Table of minimum optical phonon frequency, maximum zone-centre phonon frequency without LO shift and volume per atom for crystals that contain nitrogen

The table below lists minimum optical phonon frequency, maximum zone-centre phonon frequency without LO shift and volume per atom for 9 crystals that contain nitrogen, calculated with LDA in CP2K 2026.2.

| crystal | structure | min. optical phonon at Γ (cm⁻¹) | max. phonon at Γ, no LO shift (cm⁻¹) | volume per atom (Å³) |
|---|---|---|---|---|
| CuBiNCl | R3m | −84.6 | 369.68 | 16.897 |
| Ti2BrN2Cl | Pmm2 | 81.1 | 676.58 | 16.483 |
| GaSbN2 | P3m1 | 69.3 | 653.75 | 15.508 |
| Zr3N4 | I-43d | 46.4 | 781.00 | 15.252 |
| Ga3InAsN3 | Cm | 74.5 | 608.20 | 14.640 |
| Ti3AlN | Pm-3m | 119.2 | 671.37 | 13.284 |
| AlGaInN3 | P3m1 | 90.0 | 771.80 | 12.176 |
| AlBN2 | P-4m2 | 435.5 | 961.70 | 7.839 |
| BN | wurtzite | 478.4 | 1137.24 | 5.768 |

In most pairs of crystals, the one with the higher minimum optical phonon frequency has the smaller volume per atom. For Ti2BrN2Cl and Zr3N4 the order is different: Ti2BrN2Cl has the higher minimum optical phonon frequency (81.1 cm⁻¹ versus 46.4 cm⁻¹), while its volume per atom (16.483 Å³) is larger than that of Zr3N4 (15.252 Å³). The volume per atom is largest for CuBiNCl, with 16.897 Å³, and smallest for BN, with 5.768 Å³.

Any negative value among the phonon frequencies below marks an imaginary frequency. Such a frequency tells us that the structure would not stay in this form.